### Computed volume per atom and density of selected crystals of space group Fmmm

The volume per atom and density given here for 13 crystals of space group Fmmm are calculated values (PBEsol, VASP). The mean atomic mass is not a calculated result but follows directly from the chemical formula.

| crystal | volume per atom (Å³) | density (g/cm³) | mean atomic mass (u) |
|---|---|---|---|
| Re | 15.6 | 19.8 | 186 |
| W | 15.7 | 19.5 | 184 |
| Ta | 18.5 | 16.2 | 181 |
| Hf | 23.4 | 12.7 | 178 |
| Tl | 29.4 | 11.5 | 204 |
| Bi | 30.1 | 11.5 | 209 |
| Nb | 18.3 | 8.4 | 93 |
| Zn | 14.5 | 7.5 | 65 |
| I | 37.4 | 5.6 | 127 |
| HBr | 23.4 | 2.9 | 40 |
| B | 6.7 | 2.7 | 11 |
| Rb | 88.3 | 1.6 | 85 |
| Li | 20.1 | 0.6 | 7 |

The mean atomic mass tends to increase with the density: crystals whose density is higher mostly have a higher mean atomic mass. Compared with Bi, W has a higher density (19.5 g/cm³ against 11.5 g/cm³) and nevertheless a lower mean atomic mass (184 u against 209 u). Bi is the less dense of the two although its atoms are heavier, because its volume per atom is larger (30.1 Å³ against 15.7 Å³ for W). Re has the highest density of all entries, 19.8 g/cm³, while Li has the lowest density, 0.6 g/cm³.